Using MACE-MPA-0 as implemented in MACE, the minimum optical phonon frequency, density, maximum zone-centre phonon frequency without LO shift and mean nearest-neighbour distance were computed for 14 crystals of space group Fd-3m. The table summarizes these values.

```
crystal   min. optical phonon at Γ (cm⁻¹)  density (g/cm³)  max. phonon at Γ, no LO shift (cm⁻¹)  mean nearest-neighbour distance (Å)
Ta2Zn2O7                           -125.1            7.277                                 934.7                               2.0442
Ta2Ge2O7                           -310.0            7.077                                 856.6                               2.0715
Sc2Ti2O7                           -145.7            4.122                                 795.3                               1.9986
Sn2As2O7                           -291.8            5.963                                 731.7                               2.1137
CsS2O6                             -507.3            4.715                                 702.1                               1.9008
Hg2Ir2O7                             70.1           10.678                                 606.5                               2.0480
CsTe2O6                              59.0            5.457                                 497.6                               2.1396
CdNiO2                              108.6            7.369                                 497.5                               2.2084
CsSe2O6                            -216.5            5.141                                 480.6                               2.0318
In3O4                                76.5            6.503                                 439.7                               2.2386
LiAl                                254.9            1.766                                 353.2                               2.7464
Al3Te4                               48.3            4.958                                 304.3                               2.7263
AlAg                                108.6            6.506                                 216.6                               2.8171
AlCd                                100.2            5.623                                 148.2                               2.9902
```

Among the crystals in the table, LiAl has the highest minimum optical phonon frequency, at 254.9 cm⁻¹, and CsS2O6 the lowest, at -507.3 cm⁻¹. Crystals with a larger mean nearest-neighbour distance tend to have a higher minimum optical phonon frequency as well, although the relation is not strict. Not every pair follows this rule. With 2.0715 Å against 1.9986 Å, Ta2Ge2O7 has a larger mean nearest-neighbour distance than Sc2Ti2O7, but its minimum optical phonon frequency is lower: -310.0 cm⁻¹ compared with -145.7 cm⁻¹. The crystals Sn2As2O7 and CsTe2O6 have nearly the same mean nearest-neighbour distance (2.1137 Å and 2.1396 Å), but clearly different values of minimum optical phonon frequency (-291.8 cm⁻¹ and 59.0 cm⁻¹). If the table is divided into the 4 crystals that contain aluminium and the others, the mean minimum optical phonon frequency of the two groups is 128.0 cm⁻¹ and -128.2 cm⁻¹ respectively. The series CsS2O6 -507.3 cm⁻¹, CsSe2O6 -216.5 cm⁻¹, CsTe2O6 59.0 cm⁻¹ differs only in one element, taken from successive rows of the same group, and its minimum optical phonon frequency increases throughout.

In the table of phonon frequencies, a negative value stands for an imaginary frequency. An imaginary frequency means that the structure is not stable in this form.